Calculated mean nearest-neighbour distance and formation energy for crystals of space group Pmm2

Below are the mean nearest-neighbour distance and formation energy of 15 crystals of space group Pmm2. They were calculated with the unnamed plane-wave code, using PBE.

<table>
<tr><th>crystal</th><th>mean nearest-neighbour distance (Å)</th><th>formation energy (eV/atom)</th></tr>
<tr><td>YGaIn2Sb4</td><td>3.0076</td><td>−0.19</td></tr>
<tr><td>ScHf2V</td><td>2.9872</td><td>0.20</td></tr>
<tr><td>AlAg6Pb</td><td>2.8948</td><td>0.02</td></tr>
<tr><td>Zn3Ag3Ge2</td><td>2.8097</td><td>0.10</td></tr>
<tr><td>CuPd5Sn2</td><td>2.7692</td><td>−0.43</td></tr>
<tr><td>RhRu11</td><td>2.6491</td><td>0.00</td></tr>
<tr><td>Hf4TiTa3Si8</td><td>2.6379</td><td>−0.37</td></tr>
<tr><td>NiRu11</td><td>2.6342</td><td>0.03</td></tr>
<tr><td>Ta3Mo5Si8</td><td>2.5556</td><td>−0.26</td></tr>
<tr><td>ZnCd3S4</td><td>2.4634</td><td>−0.69</td></tr>
<tr><td>Zr3Co2Ni2Si5</td><td>2.4335</td><td>−0.53</td></tr>
<tr><td>Ba2SrZr3O9</td><td>2.2490</td><td>−3.27</td></tr>
<tr><td>SrCaNb2O6</td><td>2.1493</td><td>−2.78</td></tr>
<tr><td>Ba2GaPO6</td><td>1.9193</td><td>−2.27</td></tr>
<tr><td>LaYNi2C4</td><td>1.8561</td><td>−0.35</td></tr>
</table>

A larger mean nearest-neighbour distance generally went together with a higher formation energy. One exception was ZnCd3S4: its mean nearest-neighbour distance was larger than that of LaYNi2C4 (2.4634 Å against 1.8561 Å), yet its formation energy was lower (−0.69 eV/atom against −0.35 eV/atom). The mean formation energy was −2.77 eV/atom for the 3 crystals that contain oxygen, and −0.21 eV/atom for the rest.